Listed here are 10 films that contain magnesium together with their work function and maximum atomic spin moment. The values were computed with PBEsol in VASP 6.6.1.

| crystal | crystal structure | film | work function (eV) | max. spin moment of an atom (μB) |
|---|---|---|---|---|
| MgZn2CuO4(010) | – | 11 Å, Cu at the surface | 6.0 | 0.35 |
| Mg3CuO4(110) | – | 12 Å, Cu at the surface | 6.0 | 0.35 |
| Mg2Zn3CuO6(10-10) | – | 10 Å, Cu at the surface | 5.8 | 0.34 |
| Mg4NiO5(10-10) | – | 14 Å, Ni at the surface | 5.5 | 1.45 |
| MgMn2AlGe2(001) | – | 13 Å, Al at the surface | 4.7 | 2.11 |
| MgMn2ZnGe2(100) | – | 8 Å, Zn at the surface | 4.4 | 3.07 |
| MgTi2Ag9(111) | – | 7 Å, Ti at the surface | 4.4 | 1.31 |
| MgCo3O4(100) | C2/m | 9.5 Å | 4.1 | 2.60 |
| MgFeCoO3(001) | – | 13 Å, Co at the surface | 4.1 | 3.60 |
| Mg5Mn2Zn3O10(001) | – | 11 Å, Mn at the surface | 2.4 | 4.35 |

The largest maximum atomic spin moment in the table is that of Mg5Mn2Zn3O10(001), at 4.35 μB, and the smallest is that of Mg2Zn3CuO6(10-10), at 0.34 μB. In general, the maximum atomic spin moment is smaller where the work function is larger.

Compared with Mg2Zn3CuO6(10-10), MgZn2CuO4(010) has a larger work function, 6.0 eV against 5.8 eV. Its maximum atomic spin moment, however, is larger: 0.35 μB against 0.34 μB. Of the crystals listed, 3 contain copper. Their mean maximum atomic spin moment is 0.35 μB, while that of the others is 2.64 μB.